# The shear modulus, bulk modulus, Poisson's ratio and formation energy of crystals that contain oxygen

For 9 crystals that contain oxygen we list here the shear modulus, bulk modulus, Poisson's ratio and formation energy, which were obtained from calculations with PBEsol+D3, carried out in SIESTA 5.4.2.

```
crystal,structure,shear modulus (GPa),bulk modulus (GPa),Poisson's ratio,formation energy (eV/atom)
ZnO,rock salt,89,205.42,0.3112,-1.554
AlGaIn2O6,P-6m2,79,185.60,0.3126,-2.140
ZnIn2SnO6,R3,61,161.16,0.3315,-1.697
MgGaInO4,R3m,57,154.15,0.3345,-2.164
Mg3H4O5,P-3m1,50,82.20,0.2483,-2.138
K2BiSbO6,R3,28,64.31,0.3126,-1.442
Ca6Si2SO,C2/m,24,53.13,0.3028,-1.384
KBiO3,R-3,24,58.12,0.3199,-1.235
NaClO3,P2_1/m,17,36.00,0.2976,-0.942
```

Comparing the formation energy with the shear modulus, one finds that a higher formation energy goes with a lower shear modulus in most of the table. Compare ZnO and MgGaInO4. Although the formation energy of ZnO is higher (-1.554 eV/atom against -2.164 eV/atom), its shear modulus (89 GPa) is higher than the 57 GPa of MgGaInO4. A similar formation energy does not imply a similar shear modulus, as AlGaIn2O6 and Mg3H4O5 show: their formation energies of -2.140 eV/atom and -2.138 eV/atom nearly coincide, while their shear moduli are 79 GPa and 50 GPa. Averaged over the 3 crystals that contain indium, the formation energy comes to -2.000 eV/atom, compared with -1.449 eV/atom for the remainder. Of the crystals listed, NaClO3 has the highest formation energy, -0.942 eV/atom, and MgGaInO4 the lowest, at -2.164 eV/atom.